# Calculated lattice parameter a and density of crystals of the Cu3Au type

The following data cover 7 crystals of the Cu3Au type. Their lattice parameter a and density were calculated with revPBE+D3(BJ), using VASP 6.6.1. The column of mean atomic mass follows directly from each formula rather than from the calculations.

```
crystal,a (Å),density (g/cm³),mean atomic mass (u)
ScRu3,3.870,10.0,87.0
ScGa3,4.027,6.5,63.5
In3As,4.568,7.3,104.8
AlC3,3.167,3.3,15.8
FeNi3,3.494,9.0,58.0
ScAl3,4.022,3.2,31.5
Cu3Au,3.691,12.8,96.9
```

The highest density in the table belongs to Cu3Au, at 12.8 g/cm³, and the lowest to ScAl3, at 3.2 g/cm³. On the whole, a higher mean atomic mass goes with a higher density.

In3As is an exception: its mean atomic mass is higher than that of ScRu3 (104.8 u against 87.0 u), yet its density is lower (7.3 g/cm³ against 10.0 g/cm³). Density equals the mean atomic mass divided by the volume per atom. For In3As the volume per atom is 23.83 Å³ and for ScRu3 it is 14.49 Å³, and this outweighs the heavier atoms of In3As, making it the less dense crystal.